We calculated band gaps for 7 crystals that contain aluminium with PBE, using FLEUR, and put the results in the table below. The geometries come from an earlier relaxation with PBEsol. The mean atomic mass follows directly from the chemical formula, so no calculation was needed for it.

```
crystal	mean atomic mass (u)	band gap (eV)
AlGa2N3 (P6_3mc)	34.7	2.540
BaZrAl2O6 (P4/mmm)	37.9	1.759
GaAlP2 (R3m)	39.7	1.586
AlCu (P4/mmm)	45.3	0.000
Al8Ni5Cu2Rh (Cmmm)	46.2	0.000
Ti2AlCu (P4mm)	46.6	0.000
Al2In2As3P (Pm)	67.4	0.961
```

If you split off the 3 crystals that contain copper, their average band gap is 0.000 eV, compared with 1.712 eV for the others. Band gap and mean atomic mass mostly pull in opposite directions in this table. Al2In2As3P and AlCu don't follow the trend. The band gap of Al2In2As3P is 0.961 eV, that of AlCu 0.000 eV, yet Al2In2As3P has the higher mean atomic mass: 67.4 u against 45.3 u.